**Computed effective electron mass and minimum direct gap of selected crystals of space group Imm2**

Listed are 9 crystals of space group Imm2 with their effective electron mass and minimum direct gap, as calculated by LDA in SIESTA. Prior to these calculations, the structures had been relaxed with PBE. Unlike the other values, the mean atomic mass was not calculated but taken from the formula.

| crystal | mean atomic mass (u) | electron mass (mₑ) | minimum direct gap (eV) |
|---|---|---|---|
| Al2GaP2N | 33.27 | 0.153 | 0.51 |
| SrHfAl2O6 | 41.61 | 1.157 | 3.88 |
| Ga7AsP6 | 53.49 | 0.081 | 1.24 |
| MgCdSn2O4 | 54.77 | 2.039 | 1.35 |
| Hf3Ti3N8 | 56.51 | 0.380 | 0.89 |
| Al3SbAs2 | 58.76 | 0.328 | 1.12 |
| ZnCdSn2O4 | 59.90 | 0.306 | 1.32 |
| ZnCd4Te5 | 115.30 | 0.043 | 0.49 |
| MgCd3HgTe5 | 120.01 | 0.043 | 0.42 |

A mean effective electron mass of 1.167 mₑ is obtained for the 3 crystals that contain oxygen, compared with 0.171 mₑ for the rest. A larger effective electron mass mostly goes with a larger minimum direct gap. One departure from this is found for Hf3Ti3N8 compared with Ga7AsP6. The effective electron mass is larger for Hf3Ti3N8 (0.380 mₑ against 0.081 mₑ), but the minimum direct gap is smaller (0.89 eV against 1.24 eV).

It should be kept in mind that some of these crystals are known only from calculations. Whether all of them can be made is not shown here.